# Debye temperature, shear modulus and mean nearest-neighbour distance for a set of crystals of space group Amm2

This table gives the Debye temperature, shear modulus and mean nearest-neighbour distance for 11 crystals of space group Amm2. The values come from calculations with PET-OMat-S, done in UPET.

| crystal | elastic Debye temperature (K) | shear modulus (GPa) | mean nearest-neighbour distance (Å) |
|---|---|---|---|
| Th2FeReB8 | 602.59 | 166.74 | 2.0110 |
| Zr2VW3Si3 | 411.04 | 97.44 | 2.5825 |
| Co9Ag | 422.82 | 75.87 | 2.4471 |
| TiAl4Ni | 555.59 | 68.55 | 2.5963 |
| Ni2BC | 480.70 | 59.32 | 1.8078 |
| In12FeOs3 | 270.91 | 49.12 | 2.6746 |
| Al8As5P3 | 426.36 | 41.73 | 2.4232 |
| Sc5ZrGaTe2 | 322.22 | 39.54 | 2.8870 |
| ZrMnNi2 | 308.02 | 37.69 | 2.5046 |
| In7Au4Bi | 135.62 | 13.80 | 2.8846 |
| InAgSe2 | 157.73 | 11.31 | 2.6225 |

As a tendency, the Debye temperature is lower in crystals whose mean nearest-neighbour distance is larger. This does not hold for every pair. Compare TiAl4Ni with Co9Ag. The mean nearest-neighbour distance is larger for TiAl4Ni (2.5963 Å) than for Co9Ag (2.4471 Å). Still, the Debye temperature of TiAl4Ni is higher, at 555.59 K against 422.82 K. Sc5ZrGaTe2 is another exception. Its mean nearest-neighbour distance is larger than that of InAgSe2, at 2.8870 Å against 2.6225 Å. Yet its Debye temperature is higher, at 322.22 K against 157.73 K. The mean nearest-neighbour distance is largest for Sc5ZrGaTe2, with 2.8870 Å. It is smallest for Ni2BC, with 1.8078 Å. TiAl4Ni and InAgSe2 have nearly the same mean nearest-neighbour distance, 2.5963 Å and 2.6225 Å. Their Debye temperature differs clearly, 555.59 K against 157.73 K.